## Maximum gap near the Fermi level and distance to the site's neighbours of arsenic-doped crystals: calculated values

The values in the table are the maximum gap near the Fermi level and distance to the site's neighbours of 13 arsenic-doped crystals, each calculated with PBEsol in the unnamed code.

```json
[
  {"crystal": "KPH2O4", "crystal structure": "Fdd2", "defect": "As-doped, cell of 32 atoms", "max. gap near the Fermi level (eV)": 4.9, "mean distance to neighbours (Å)": 1.704},
  {"crystal": "CN", "crystal structure": "Pnnm", "defect": "As-doped, cell of 32 atoms", "max. gap near the Fermi level (eV)": 1.4, "mean distance to neighbours (Å)": 1.819},
  {"crystal": "Ga2O3", "crystal structure": "C2/m", "defect": "As-doped, cell of 30 atoms", "max. gap near the Fermi level (eV)": 1.6, "mean distance to neighbours (Å)": 1.954},
  {"crystal": "In2O3", "crystal structure": "R-3c", "defect": "As-doped, cell of 30 atoms", "max. gap near the Fermi level (eV)": 0.4, "mean distance to neighbours (Å)": 2.163},
  {"crystal": "BeCd3S4", "crystal structure": "P-43m", "defect": "As-doped, cell of 32 atoms", "max. gap near the Fermi level (eV)": 1.2, "mean distance to neighbours (Å)": 2.234},
  {"crystal": "Ag5PS4Cl2", "crystal structure": "Amm2", "defect": "As-doped, cell of 36 atoms", "max. gap near the Fermi level (eV)": 0.8, "mean distance to neighbours (Å)": 2.254},
  {"crystal": "Ga2S3", "crystal structure": "Cc", "defect": "As-doped, cell of 40 atoms", "max. gap near the Fermi level (eV)": 1.5, "mean distance to neighbours (Å)": 2.417},
  {"crystal": "Mg2ZnCd2S5", "crystal structure": "Imm2", "defect": "As-doped, cell of 30 atoms", "max. gap near the Fermi level (eV)": 1.2, "mean distance to neighbours (Å)": 2.578},
  {"crystal": "In2SeS", "crystal structure": "–", "defect": "As-doped, sheet, cell of 32 atoms", "max. gap near the Fermi level (eV)": 1.1, "mean distance to neighbours (Å)": 2.581},
  {"crystal": "Zr2HfSe6", "crystal structure": "–", "defect": "As-doped, sheet, cell of 36 atoms", "max. gap near the Fermi level (eV)": 0.2, "mean distance to neighbours (Å)": 2.625},
  {"crystal": "LaBiTe2O", "crystal structure": "P4/nmm", "defect": "As-doped, cell of 30 atoms", "max. gap near the Fermi level (eV)": 0.3, "mean distance to neighbours (Å)": 2.632},
  {"crystal": "In2Se3", "crystal structure": "–", "defect": "As-doped, sheet, cell of 30 atoms", "max. gap near the Fermi level (eV)": 0.7, "mean distance to neighbours (Å)": 2.699},
  {"crystal": "BaYAgTe3", "crystal structure": "Cmcm", "defect": "As-doped, cell of 36 atoms", "max. gap near the Fermi level (eV)": 0.6, "mean distance to neighbours (Å)": 2.758}
]
```

Broadly, the crystals with the larger distances to the site's neighbours were those with the smaller maximum gaps near the Fermi level. A counterexample came from As-doped Mg2ZnCd2S5 and As-doped In2O3: with 2.578 Å the distance to the site's neighbours of As-doped Mg2ZnCd2S5 was larger than the 2.163 Å of As-doped In2O3, but its maximum gap near the Fermi level of 1.2 eV was larger than 0.4 eV. As-doped BaYAgTe3 and As-doped Zr2HfSe6 likewise went against the trend. With 2.758 Å, As-doped BaYAgTe3 had a larger distance to the site's neighbours than As-doped Zr2HfSe6 with 2.625 Å, while the maximum gap near the Fermi level of As-doped BaYAgTe3, 0.6 eV, was larger than that of As-doped Zr2HfSe6, 0.2 eV. Among these crystals, As-doped BaYAgTe3 had the largest distance to the site's neighbours, at 2.758 Å, and As-doped KPH2O4 the smallest, at 1.704 Å. The mean distance to the site's neighbours was 2.635 Å for the 3 crystals that contain selenium and 2.251 Å for the remainder.